**Crystals of two elements compared by band gaps**

For 11 crystals of two elements, the table gives the band gaps that B3LYP calculations in PySCF 2.15.1 yield. PBE provides the relaxed crystal structures that these calculations start from. Unlike the other columns, the mean atomic mass comes from the formula alone, not from the calculations.

| crystal | band gap (eV) | mean atomic mass (u) |
|---|---|---|
| InSb (wurtzite) | 0.000 | 118.3 |
| InN (zinc blende) | 0.674 | 64.4 |
| CdSe (zinc blende) | 1.556 | 95.7 |
| CdSe (wurtzite) | 1.637 | 95.7 |
| CdS (wurtzite) | 2.345 | 72.2 |
| GaP (wurtzite) | 2.448 | 50.3 |
| BAs (wurtzite) | 2.544 | 42.9 |
| BP (zinc blende) | 2.768 | 20.9 |
| GaN (zinc blende) | 3.016 | 41.9 |
| SiC (zinc blende) | 3.078 | 20.0 |
| GaN (wurtzite) | 3.179 | 41.9 |

Crystals with a larger band gap mostly have a lower mean atomic mass. Compare CdSe (wurtzite) with InN: the band gap is 1.637 eV for CdSe (wurtzite) and 0.674 eV for InN, while the mean atomic mass is 95.7 u and 64.4 u. So the crystal with the larger band gap here has the higher mean atomic mass. On average, the band gap is 2.881 eV for the 3 crystals that contain gallium and 1.825 eV for the rest.